The table covers 6 crystals that contain sulfur. Each row gives mean nearest-neighbour distance, effective electron mass and effective hole mass as calculated with PBE+D3(BJ), using GPAW.

\begin{tabular}{lrrrr}
\hline
crystal & structure & mean nearest-neighbour distance (Å) & electron mass (mₑ) & hole mass (mₑ) \\
\hline
PtSn2SeS5 & P3m1 & 2.5355 & 0.4 & 1.096 \\
Al2SeS & P6\_3mc & 2.3838 & 0.5 & 0.512 \\
Ga3Se2S & Cm & 2.4263 & 0.1 & 0.276 \\
GaTlS2 & P-6m2 & 2.4853 & 0.1 & 0.148 \\
W2Se3S & P-3m1 & 2.4932 & 0.5 & 0.850 \\
Hf3PtS8 & P2/m & 2.4909 & 0.7 & 0.624 \\
\hline
\end{tabular}

Of all the crystals here, PtSn2SeS5 comes out with the largest mean nearest-neighbour distance (2.5355 Å), while Al2SeS has the smallest (2.3838 Å). As a rule, though not a strict one, a crystal with a larger mean nearest-neighbour distance also has a larger effective hole mass. GaTlS2 and Al2SeS go against this: GaTlS2 has the larger mean nearest-neighbour distance (2.4853 Å against 2.3838 Å), yet its effective hole mass is smaller, 0.148 mₑ against 0.512 mₑ. GaTlS2 and Hf3PtS8 have nearly the same mean nearest-neighbour distance, 2.4853 Å and 2.4909 Å, but their effective hole mass differs clearly: 0.148 mₑ against 0.624 mₑ.